Volume per atom and transverse speed of sound, calculated for crystals of space group C2/m

Below are 9 crystals of space group C2/m with their volume per atom and transverse speed of sound. All values were calculated with PET-MAD-S 1.6 using UPET.

```json
[
  {"crystal": "GaIn2Sb2As", "volume per atom (Å³)": 24.9, "transverse speed of sound (km/s)": 1.754},
  {"crystal": "Ta3NbC2", "volume per atom (Å³)": 13.9, "transverse speed of sound (km/s)": 2.806},
  {"crystal": "Hf2Ta3C5", "volume per atom (Å³)": 11.6, "transverse speed of sound (km/s)": 3.290},
  {"crystal": "Hf3Ti2N5", "volume per atom (Å³)": 10.9, "transverse speed of sound (km/s)": 3.607},
  {"crystal": "WMo3N4", "volume per atom (Å³)": 10.0, "transverse speed of sound (km/s)": 3.907},
  {"crystal": "HfMo2N3", "volume per atom (Å³)": 10.7, "transverse speed of sound (km/s)": 3.958},
  {"crystal": "W2SiGeO8", "volume per atom (Å³)": 9.7, "transverse speed of sound (km/s)": 4.368},
  {"crystal": "Sc2Al3GaIn2N8", "volume per atom (Å³)": 10.2, "transverse speed of sound (km/s)": 4.881},
  {"crystal": "Sc2Al3InN6", "volume per atom (Å³)": 10.2, "transverse speed of sound (km/s)": 5.745}
]
```

The largest volume per atom belongs to GaIn2Sb2As and the smallest volume per atom to W2SiGeO8. As a tendency, a larger volume per atom goes with a lower transverse speed of sound. Sc2Al3InN6 and W2SiGeO8 run against this: Sc2Al3InN6 has the larger volume per atom (10.2 Å³ against 9.7 Å³), yet its transverse speed of sound is higher, 5.745 km/s against 4.368 km/s. The mean volume per atom is 10.4 Å³ over the 5 crystals that contain nitrogen and 15.0 Å³ over the remainder. The volume per atom is almost equal for WMo3N4 and Sc2Al3InN6, at 10.0 Å³ and 10.2 Å³, yet their transverse speed of sound differs clearly, 3.907 km/s against 5.745 km/s.

Some of these crystals exist only on paper, and calculations like these do not show which of them can be made.